### Survey of degree of spin polarisation near the Fermi level and maximum atomic spin moment in crystals that contain selenium

For this screening we calculated the degree of spin polarisation near the Fermi level and maximum atomic spin moment of 10 crystals that contain selenium using PBEsol as implemented in CP2K, and the results are collected in the table. We took structures that had already been relaxed with PBE+D3(BJ). The mean atomic mass in the table is not a calculated result but follows directly from each formula.

\begin{tabular}{lrrr}
\hline
crystal & degree of spin polarisation (\%) & max. spin moment of an atom (μB) & mean atomic mass (u) \\
\hline
VSeS (P6\_3mc) & 31.46 & 0.91 & 54.0 \\
VGaSe2S2 (Pm) & 13.74 & 0.37 & 57.1 \\
VSn2Se2S4 (P3m1) & 76.97 & 1.49 & 63.8 \\
VWSe2N2 (P4/mmm) & 29.03 & 1.13 & 70.1 \\
VPtSe3S (P3m1) & 75.68 & 1.76 & 85.8 \\
VTeSe (P-6m2) & 31.17 & 0.99 & 85.8 \\
TaReSeS3 (P3m1) & 6.23 & 0.11 & 90.4 \\
TaVSe4 (P-6m2) & 21.46 & 1.08 & 91.3 \\
ReWSe3S (P3m1) & 10.65 & 0.25 & 106.5 \\
ReTeSe (P-6m2) & 10.74 & 0.40 & 130.9 \\
\hline
\end{tabular}

Among these crystals, VPtSe3S has the largest maximum atomic spin moment, at 1.76 μB, while TaReSeS3 has the smallest maximum atomic spin moment, at 0.11 μB. Sorting the table by maximum atomic spin moment shows that the degree of spin polarisation near the Fermi level mostly increases along with it, in the sense that a larger maximum atomic spin moment tends to go with a higher degree of spin polarisation near the Fermi level. Compare VWSe2N2 with VSeS: the maximum atomic spin moment is larger for VWSe2N2 (1.13 μB against 0.91 μB), while the degree of spin polarisation near the Fermi level is lower (29.03 % against 31.46 %). Splitting the table helps here: crystals that contain rhenium (3 of them) average 0.25 μB in maximum atomic spin moment, the remaining ones 1.10 μB.